# Change in volume per atom and maximum gap near the Fermi level in point defects in crystals that contain selenium

VASP calculations with r2SCAN provided the change in volume per atom and maximum gap near the Fermi level of the 10 point defects in crystals that contain selenium in the table.

```
crystal,crystal structure,defect,change in volume (%),max. gap near the Fermi level (eV)
GaAgSe2,I-42d,12.5% Pb,2.922,0.474
AlCuSe2,I-42d,"Cl-doped, cell of 32 atoms",1.373,1.011
VTl3Se4,I-43m,"Cl-doped, cell of 32 atoms",0.284,1.256
Cd4TeSe3,P3m1,"Al-doped, cell of 32 atoms",-0.035,0.930
Na2Ag2TeSe,P4mm,"As-doped, cell of 24 atoms",-0.078,0.487
Ge2TeSe,P3m1,"Al-doped, cell of 36 atoms",-0.900,0.530
Tl3AsSe3,R3m,"P-doped, cell of 28 atoms",-0.904,0.590
Pb5SeS4,Immm,25% P,-2.037,0.249
LuTlSe2,R-3m,12.5% P,-2.322,1.053
Na3BiSe4,I-43m,"Ge-doped, cell of 32 atoms",-2.641,1.398
```

The largest and smallest values of the change in volume per atom are those of GaAgSe2 with 12.5% Pb (2.922 %) and Ge-doped Na3BiSe4 (-2.641 %). In this table the change in volume per atom and the maximum gap near the Fermi level show no clear relation.